The minimum optical phonon frequency and transverse speed of sound of 11 crystals of space group Pmmm were calculated with PET-OMat-S, using UPET 0.3.1, and are collected in the table.

| crystal | min. optical phonon at Γ (cm⁻¹) | transverse speed of sound (km/s) |
|---|---|---|
| Nd2Zn3Tl3 | 33.0 | 1.531 |
| LiLaCdAs2 | 40.1 | 2.135 |
| HfTaGa4 | 26.4 | 2.297 |
| LiLaGeP2 | 91.3 | 2.423 |
| Ta3VSi4 | -84.0 | 2.469 |
| Re7W | 44.4 | 2.623 |
| NiCuRu2 | 106.3 | 2.741 |
| FeCoPdRh | 117.0 | 2.825 |
| FeNiPdRh | 132.1 | 2.863 |
| TaCoRhRu | 127.9 | 3.078 |
| NiRu3 | 135.8 | 3.630 |

- With 135.8 cm⁻¹, NiRu3 shows the highest minimum optical phonon frequency of the crystals listed, whereas Ta3VSi4 shows the lowest minimum optical phonon frequency, -84.0 cm⁻¹.
- A higher transverse speed of sound generally goes with a higher minimum optical phonon frequency in this set.
- The tendency does not hold for Ta3VSi4 relative to LiLaCdAs2: with 2.469 km/s against 2.135 km/s, Ta3VSi4 has the higher transverse speed of sound, but its minimum optical phonon frequency of -84.0 cm⁻¹ is lower than that of LiLaCdAs2, 40.1 cm⁻¹.
- Separating the 3 crystals that contain rhodium from the others gives mean minimum optical phonon frequency values of 125.7 cm⁻¹ and 49.2 cm⁻¹, respectively.

Negative entries among the tabulated phonon frequencies correspond to imaginary frequencies. They mark structures that are not stable in the form considered.